**Lattice parameter a and elastic constant C11 across a set of crystals of space group R-3 that contain sulfur**

Using UPET 0.3.1 with PET-OMat-S, the lattice parameter a and elastic constant C11 were calculated for 11 crystals of space group R-3 that contain sulfur, and the results are gathered in the table.

| crystal | a (Å) | C11 (GPa) |
|---|---|---|
| Ba2TaPS6 | 6.957 | 66.37 |
| Ba2TaSbS6 | 7.287 | 83.38 |
| Ba2TaBiS6 | 7.379 | 89.01 |
| CdHgC2S6 | 6.053 | 62.31 |
| MgCdC2S6 | 5.955 | 90.77 |
| Ba2TaAsS6 | 7.088 | 53.12 |
| MgCo4S6 | 5.816 | 190.94 |
| Na6InAuS4 | 7.634 | 27.14 |
| CdCoC2S6 | 5.659 | 124.09 |
| Li2BiSbS6 | 6.569 | 36.87 |
| K6InAuS4 | 8.720 | 21.81 |

At one end of the range sits MgCo4S6, with an elastic constant C11 of 190.94 GPa. At the other end is K6InAuS4, with 21.81 GPa. In this set the lattice parameter a and the elastic constant C11 pull in opposite directions: where the lattice parameter a is larger, the elastic constant C11 is mostly lower. Not every crystal follows this pattern. Compare Ba2TaBiS6 and Li2BiSbS6, whose lattice parameter a values are 7.379 Å and 6.569 Å, respectively. Although the lattice parameter a of Ba2TaBiS6 is larger, its elastic constant C11 (89.01 GPa) is higher than that of Li2BiSbS6 (36.87 GPa).